**Computed band gap, work function and surface energy for a set of films with (11-20) faces**

For 13 films with (11-20) faces, the band gap, work function and surface energy were determined by calculation. The method was r2SCAN and the code was the unnamed code.

<table>
<tr><th>crystal</th><th>crystal structure</th><th>film</th><th>band gap (eV)</th><th>work function (eV)</th><th>surface energy (J/m²)</th></tr>
<tr><td>Ta6Nb(11-20)</td><td>R-3</td><td>12.3 Å</td><td>0.0</td><td>4.20</td><td>2.87</td></tr>
<tr><td>ZrHfNbN3(11-20)</td><td>P3m1</td><td>7.9 Å</td><td>0.0</td><td>3.24</td><td>2.65</td></tr>
<tr><td>V2C(11-20)</td><td>CdI2 type</td><td>5.7 Å</td><td>0.0</td><td>3.66</td><td>3.71</td></tr>
<tr><td>CuBi(11-20)</td><td>NiAs type</td><td>11.1 Å</td><td>0.0</td><td>4.32</td><td>0.65</td></tr>
<tr><td>NbVC2(11-20)</td><td>P-6m2</td><td>4.4 Å</td><td>0.0</td><td>3.83</td><td>2.56</td></tr>
<tr><td>Ti6NO2(11-20)</td><td>P-31m</td><td>7.7 Å</td><td>0.0</td><td>3.51</td><td>2.78</td></tr>
<tr><td>TiTaNbC3(11-20)</td><td>P3m1</td><td>9.3 Å</td><td>0.0</td><td>3.83</td><td>3.54</td></tr>
<tr><td>Co2NiSi6(11-20)</td><td>P-3m1</td><td>3.8 Å</td><td>0.0</td><td>4.78</td><td>1.72</td></tr>
<tr><td>Sc3S2(11-20)</td><td>R-3m</td><td>3.6 Å</td><td>0.0</td><td>3.10</td><td>1.23</td></tr>
<tr><td>TiNbCN(11-20)</td><td>R3m</td><td>6.1 Å</td><td>0.0</td><td>3.68</td><td>3.07</td></tr>
<tr><td>Sc4GaPt3(11-20)</td><td>R-3m</td><td>9.3 Å</td><td>0.0</td><td>3.66</td><td>1.25</td></tr>
<tr><td>TaMoCN(11-20)</td><td>P-6m2</td><td>10.8 Å</td><td>0.0</td><td>3.29</td><td>1.41</td></tr>
<tr><td>TiNb3C2N2(11-20)</td><td>P-6m2</td><td>6.1 Å</td><td>0.0</td><td>4.02</td><td>2.94</td></tr>
</table>

Within this set, the surface energy shows no evident dependence on the work function. Across the table, the surface energy spans from 0.65 J/m² in CuBi(11-20) up to 3.71 J/m² in V2C(11-20). The mean surface energy is 2.94 J/m² for the 6 crystals that contain niobium and 1.82 J/m² for all others. Despite an almost identical work function, at 3.24 eV for ZrHfNbN3(11-20) and 3.29 eV for TaMoCN(11-20), the two crystals differ markedly in surface energy: 2.65 J/m² against 1.41 J/m².